# Crystals that contain copper and their calculated density and mean nearest-neighbour distance

Calculated values of the density and mean nearest-neighbour distance are reported for 9 crystals that contain copper. Quantum ESPRESSO 7.5 was used throughout, with PBEsol as the method. The mean atomic mass is included for reference and is derived from the chemical formula rather than from the calculations.

```
crystal   structure  mean atomic mass (u)  density (g/cm³)  mean nearest-neighbour distance (Å)
CuPd2Sn     Heusler                  98.8             10.9                               2.6977
In4CoCu7      P-3m1                  80.3              9.4                               2.5995
CoCuSn2       P-3m1                  90.0              8.7                               2.5453
GaCdCu         Pmmm                  81.9              7.8                               2.5516
Ti2CuAg        P4mm                  66.8              7.4                               2.6583
AlCoCu         Imma                  49.8              6.8                               2.4578
MgCuAs       P4/nmm                  54.3              5.4                               2.5123
Cu4SO         P-43m                  50.4              5.4                               1.8758
FeCuBr4        Cmmm                  73.2              5.1                               2.4838
```

The largest mean nearest-neighbour distance in the table is found for CuPd2Sn (2.6977 Å), and the smallest for Cu4SO (1.8758 Å). A tendency for the density to be higher in crystals whose mean nearest-neighbour distance is larger can be seen in the table. A deviation is observed for Ti2CuAg compared with CoCuSn2. Its mean nearest-neighbour distance is larger (2.6583 Å against 2.5453 Å), but its density (7.4 g/cm³) is lower than that of CoCuSn2 (8.7 g/cm³).